I ran SevenNet-l3i5 calculations in SevenNet for 11 crystals of space group Amm2, and the table collects the resulting density, mean nearest-neighbour distance and maximum zone-centre phonon frequency without LO shift. The mean atomic mass in the table follows from the formula alone, not from any calculation.

| crystal | mean atomic mass (u) | density (g/cm³) | mean nearest-neighbour distance (Å) | max. phonon at Γ, no LO shift (cm⁻¹) |
|---|---|---|---|---|
| KZr2AlO6 | 34.5 | 3.03 | 1.9820 | 838.64 |
| K2NbSbO6 | 38.9 | 4.87 | 2.1472 | 751.40 |
| BaTi2SnO6 | 44.8 | 5.53 | 1.9932 | 625.22 |
| Sr2ZrRuO6 | 46.4 | 5.61 | 2.1773 | 765.82 |
| Al2Co3Ni | 48.2 | 6.91 | 2.4606 | 366.74 |
| Sr2TiPbO6 | 52.6 | 6.07 | 2.0770 | 701.41 |
| KNb2BiO6 | 53.0 | 6.38 | 2.1318 | 540.04 |
| TaNb2C3 | 67.1 | 9.51 | 2.2776 | 500.48 |
| Nb2WCN2 | 68.3 | 10.30 | 2.2058 | 593.41 |
| Zr2HfSiN2 | 69.5 | 6.78 | 2.2464 | 545.43 |
| Pd4Pt2Si2Ge | 105.0 | 11.59 | 2.4686 | 395.18 |

I see a general tendency for the density to be lower when the maximum zone-centre phonon frequency without LO shift is higher. It is a tendency, not a law. Nb2WCN2 and Al2Co3Ni break the pattern. With 593.41 cm⁻¹, Nb2WCN2 has the higher maximum zone-centre phonon frequency without LO shift (against 366.74 cm⁻¹ for Al2Co3Ni), while its density of 10.30 g/cm³ is higher than the 6.91 g/cm³ of Al2Co3Ni.

The highest maximum zone-centre phonon frequency without LO shift in the table belongs to KZr2AlO6, at 838.64 cm⁻¹, and the lowest to Al2Co3Ni, at 366.74 cm⁻¹. If I separate the 6 crystals that contain oxygen from the others, their mean maximum zone-centre phonon frequency without LO shift comes to 703.75 cm⁻¹, compared with 480.25 cm⁻¹.